Table of mean nearest-neighbour distance and density for crystals of space group I-4m2

For 9 crystals of space group I-4m2, the table gives the mean nearest-neighbour distance and density as calculated with PBE in GPAW. The mean atomic mass comes from the formula, not from the calculations.

```
crystal      mean atomic mass (u)  mean nearest-neighbour distance (Å)  density (g/cm³)
Hf2Ge3Sn                    115.6                                2.652              6.6
Al2GaSb2As                   73.7                                2.602              4.4
Si4SnC5                      29.1                                1.937              4.2
SrAlGa3                      64.8                                2.774              4.9
TiWO4                        49.3                                1.968              7.3
TiSi                         38.0                                2.517              3.9
GeSb2Te2S2                   90.8                                2.819              5.6
TiCu2PbO4                    55.8                                2.102              7.0
CsRb2KI2Br2                  94.6                                3.560              3.2
```

Of the crystals listed, CsRb2KI2Br2 has the largest mean nearest-neighbour distance, at 3.560 Å, and Si4SnC5 the smallest mean nearest-neighbour distance, at 1.937 Å. Where the mean nearest-neighbour distance is larger, the mean atomic mass is mostly higher too. The tendency does not hold for GeSb2Te2S2 and Hf2Ge3Sn: the mean nearest-neighbour distance of GeSb2Te2S2 is larger (2.819 Å against 2.652 Å), but its mean atomic mass, 90.8 u, is lower than that of Hf2Ge3Sn, 115.6 u. Hf2Ge3Sn and Al2GaSb2As have nearly the same mean nearest-neighbour distance, 2.652 Å and 2.602 Å, but clearly different values of mean atomic mass, 115.6 u and 73.7 u.